For 11 crystals that contain nickel, the density, maximum zone-centre phonon frequency without LO shift and mean nearest-neighbour distance were calculated with LDA, using SIESTA, and the results are collected in the following table.

```
crystal               density (g/cm³)  max. phonon at Γ, no LO shift (cm⁻¹)  mean nearest-neighbour distance (Å)
Na2NiO2 (Immm)                   3.90                                   618                                 2.03
NiF2 (rutile)                    5.16                                   515                                 1.94
NiSi (Pmmn)                      6.53                                   432                                 2.32
NiRuSi4 (P4/mmm)                 5.49                                   408                                 2.34
NiB (CsCl type)                  7.62                                   349                                 2.14
Mg2Ni (antifluorite)             3.32                                   270                                 2.59
Ni2TeSe (P4mm)                   7.59                                   263                                 2.39
In2NiCu (P2/m)                   8.64                                   261                                 2.58
NiPtMo (Imm2)                   14.65                                   236                                 2.60
NiPd2Sn (P4/mmm)                11.26                                   233                                 2.73
NbNiPt (Imm2)                   13.81                                   231                                 2.65
```

Of the crystals listed, Na2NiO2 has the highest maximum zone-centre phonon frequency without LO shift, 618 cm⁻¹, and NbNiPt the lowest, 231 cm⁻¹. As the maximum zone-centre phonon frequency without LO shift increases, the mean nearest-neighbour distance mostly decreases. Not every pair follows this pattern. For Na2NiO2 the maximum zone-centre phonon frequency without LO shift is 618 cm⁻¹ and for NiF2 it is 515 cm⁻¹, so Na2NiO2 has the higher maximum zone-centre phonon frequency without LO shift, yet the mean nearest-neighbour distance of Na2NiO2, 2.03 Å, is larger than the 1.94 Å of NiF2.